**Table of maximum gap near the Fermi level and maximum atomic spin moment for point defects in crystals that contain hydrogen**

The table below lists 9 point defects in crystals that contain hydrogen with their maximum gap near the Fermi level and maximum atomic spin moment, all calculated with r2SCAN in VASP. We take the crystal structures as relaxed earlier with PBE.

```
crystal,crystal structure,defect,max. gap near the Fermi level (eV),max. spin moment of an atom (μB)
LiH2N,I-4,"H vacancy (site 1 of 2), cell of 31 atoms",1.8,0.598
AgHF2,R-3m,"F interstitial, cell of 53 atoms",2.1,0.098
NaHO,P2_1/m,"H interstitial, cell of 25 atoms",2.1,0.325
AsH4F,P6_3mc,"O-doped, cell of 36 atoms",2.9,0.429
RbNaHI,P4mm,12.5% Te,3.5,0.383
LiMgH3,R3c,"Li-on-Mg antisite, cell of 70 atoms",4.5,0.050
CsLiH4SO5,Cm,"H vacancy (site 2 of 3), cell of 23 atoms",4.5,0.234
CaH2O2,–,"Ca vacancy, sheet, cell of 34 atoms",4.5,0.264
LiHF2,R-3m,"S-doped, cell of 32 atoms",5.1,0.551
```

We find no clear connection between the maximum atomic spin moment and the maximum gap near the Fermi level in these crystals. For the maximum atomic spin moment, the two extremes are the H vacancy in LiH2N, at 0.598 μB, and the Li-on-Mg antisite in LiMgH3, at 0.050 μB.